The table below lists the net spin moment per atom and volume per atom of 9 crystals of three elements, as calculated with PBEsol in VASP.

| crystal | net moment per atom (μB) | volume per atom (Å³) |
|---|---|---|
| MnFe2O4 (spinel) | 1.000 | 9.612 |
| FeNi5Pt2 (P4/mmm) | 0.833 | 11.774 |
| Co2RhIr (P3m1) | 0.832 | 12.318 |
| MnAlSn (P4/nmm) | 0.656 | 16.859 |
| GdGa8Ru4 (I4/mmm) | 0.530 | 15.526 |
| CoAu2Sn (P4mm) | 0.274 | 16.464 |
| ZrNiF6 (Fm-3m) | 0.250 | 15.810 |
| ZnCo2Sn (P4/mmm) | 0.092 | 12.970 |
| KFeTe2 (C2/c) | 0.000 | 30.641 |

The net spin moment per atom ranges from 0.000 μB for KFeTe2 to 1.000 μB for MnFe2O4. A larger net spin moment per atom tends to go with a smaller volume per atom in this table. An exception is found in MnAlSn and ZnCo2Sn: MnAlSn has the larger net spin moment per atom of the two (0.656 μB against 0.092 μB), yet its volume per atom is larger than that of ZnCo2Sn (16.859 Å³ against 12.970 Å³).